### Computed defect formation energy, maximum shift of a host atom and outward shift of the neighbours for a set of carbon vacancies

In what follows, 7 carbon vacancies are compared by their defect formation energy, maximum shift of a host atom and outward shift of the neighbours, all calculated with PET-OMat-S in UPET.

| crystal | crystal structure | defect | defect formation energy (eV) | max. shift of a host atom (Å) | mean outward shift of neighbours (Å) |
|---|---|---|---|---|---|
| V3CN2 | P-3m1 | C vacancy, cell of 23 atoms | -0.32 | 0.098 | 0.09 |
| Si4GeC3 | P-43m | C vacancy, cell of 31 atoms | -0.61 | 0.442 | 0.08 |
| LiBC5 | Amm2 | C vacancy (site 1 of 3), cell of 27 atoms | 6.45 | 0.275 | 0.07 |
| ScAl3C3 | P6_3/mmc | C vacancy (5-fold site), cell of 41 atoms | 2.10 | 0.088 | -0.04 |
| K2PdC2 | P-3m1 | C vacancy, cell of 29 atoms | 4.11 | 0.268 | -0.24 |
| Ta2NbC3 | I4/mmm | C vacancy (next to 1 Nb and 5 Ta), cell of 29 atoms | 0.24 | 0.088 | 0.08 |
| Si3Ge2C | Imm2 | C vacancy, cell of 29 atoms | 0.79 | 0.444 | -0.09 |

At the top of the range in defect formation energy stands the C vacancy in LiBC5 with 6.45 eV, while the C vacancy in Si4GeC3, with -0.61 eV, sits at the bottom. Broadly, the outward shift of the neighbours and the defect formation energy move in opposite directions, with some exceptions. One exception is the C vacancy in LiBC5: its outward shift of the neighbours is larger than that of the C vacancy in Si3Ge2C (0.07 Å against -0.09 Å), yet its defect formation energy, 6.45 eV, is higher than that of the C vacancy in Si3Ge2C, 0.79 eV. The defects are neutral, and their energies are for atoms exchanged with the pure elements.